Calculated minimum direct gap, surface energy, mean nearest-neighbour distance and ionisation energy for films with (001) faces

The values in the following table, the minimum direct gap, surface energy, mean nearest-neighbour distance and ionisation energy of 10 films with (001) faces, were obtained from r2SCAN calculations in VASP.

```
crystal         crystal structure    film  minimum direct gap (eV)  surface energy (J/m²)  mean nearest-neighbour distance (Å)  ionisation energy (eV)
SiN2(001)                    Pa-3   4.4 Å                      3.6                    2.4                                1.592                   5.968
ZnF2(001)                  rutile   6.3 Å                      4.6                    0.8                                1.924                   8.264
MgF2(001)                    Pa-3   9.9 Å                      6.6                    1.0                                1.953                   8.655
MgHf2O5(001)                 Cmcm  10.4 Å                      4.4                    1.9                                1.954                   5.637
HfO2(001)                P4_2/mnm   8.0 Å                      3.8                    2.3                                1.989                   5.445
MgZnO2(001)              I4_1/amd   8.5 Å                      3.4                    0.9                                2.097                   4.597
AlSiP3(001)                  Pnma   9.1 Å                      0.8                    0.8                                2.237                   5.361
RhSbS(001)                  P2_13  12.0 Å                      0.5                    1.1                                2.422                   5.022
Na4ZnCdS4(001)               I222   5.4 Å                      2.9                    0.3                                2.577                   5.069
LaAs(001)               rock salt   9.3 Å                      0.1                    0.6                                3.040                   3.791
```

Crystals with a larger minimum direct gap tend to have a higher ionisation energy as well. MgZnO2(001) and AlSiP3(001) provide a counterexample. The minimum direct gap of MgZnO2(001) is larger (3.4 eV against 0.8 eV), but the ionisation energy of MgZnO2(001) is lower (4.597 eV against 5.361 eV). The mean minimum direct gap is 4.8 eV for the 3 crystals that contain magnesium and 2.3 eV for those that do not.